Maximum atomic spin moment and density of states near the Fermi level across films with (11-20) faces

We calculated the maximum atomic spin moment and density of states near the Fermi level for 12 films with (11-20) faces, using PBE in SIESTA 5.4.2, and collected the results in the table that follows. All crystal structures had been relaxed with PBEsol before these calculations were run.

```
crystal         crystal structure   film  max. spin moment of an atom (μB)  DOS within 0.2 eV of the Fermi level (states/eV per atom)
NiCu3(11-20)                 R-3m  7.5 Å                             0.524                                                        0.6
NiPt(11-20)                  R-3m  9.4 Å                             0.930                                                        1.5
VFe2N3(11-20)                P3m1  6.0 Å                             1.257                                                        0.8
TaCo2Cu(11-20)               P3m1  8.0 Å                             1.565                                                        1.1
CoAg(11-20)               WC type  6.7 Å                             1.820                                                        1.1
CoCu(11-20)               WC type  8.6 Å                             1.853                                                        1.0
CoPd(11-20)               WC type  6.6 Å                             2.029                                                        1.3
CoPt(11-20)               WC type  5.4 Å                             2.065                                                        1.4
Sc2V(11-20)                 P-6m2  7.0 Å                             2.776                                                        1.2
CaMn2P2(11-20)              P-3m1  7.5 Å                             2.818                                                        0.6
FeNi(11-20)                  R-3m  6.2 Å                             3.062                                                        1.0
MnSb(11-20)             NiAs type  8.0 Å                             3.596                                                        0.6
```

If you run down the column, MnSb(11-20) has the largest maximum atomic spin moment at 3.596 μB, and NiCu3(11-20) has the smallest at 0.524 μB. Knowing the density of states near the Fermi level of a crystal here doesn't tell you much about its maximum atomic spin moment, since the two aren't related in any obvious way. The mean maximum atomic spin moment is 1.314 μB for the 3 crystals that contain copper and 2.261 μB for all the rest.